Below are volume per atom and density of states near the Fermi level for 16 crystals that contain titanium. These are calculated values, obtained with optB88-vdW in SIESTA.

```
crystal    structure  volume per atom (Å³)  DOS within 0.2 eV of the Fermi level (states/eV per atom)
TiAl2Ru3       P-3m1                 14.08                                                      0.625
Ti5Nb           Pmmm                 17.30                                                      1.764
Ca2TiMoO6      Fm-3m                 11.96                                                      0.333
TiSi2           Fddd                 14.52                                                      0.376
HfTiN           Cmmm                 13.97                                                      0.480
TiSnS4          P2/m                 21.44                                                      0.205
HfTiTa2N4       P2/m                 10.80                                                      0.404
LiTiS2          R-3m                 16.08                                                      0.579
Ti2Mo3          R-3m                 15.90                                                      0.953
TiCo       CsCl type                 13.07                                                      1.206
Ti2PTe2         R-3m                 22.80                                                      0.474
TiIrSi         P-62m                 14.85                                                      0.744
TiTeSe         P-6m2                 25.28                                                      0.520
TiCoSi         P-62m                 13.11                                                      0.769
ZrTiCN        P4/mmm                 11.39                                                      0.312
TiTaMo2         P2/m                 16.46                                                      1.169
```

The volume per atom does not follow the density of states near the Fermi level in any clear way in these data. Of all crystals listed, TiTeSe has the largest volume per atom (25.28 Å³) and HfTiTa2N4 the smallest (10.80 Å³). HfTiN and Ti2PTe2 are close in density of states near the Fermi level (0.480 states/eV per atom, 0.474 states/eV per atom) but not in volume per atom (13.97 Å³, 22.80 Å³). The mean volume per atom is 12.05 Å³ for crystals that contain nitrogen, of which there are 3. For the rest it is 16.68 Å³.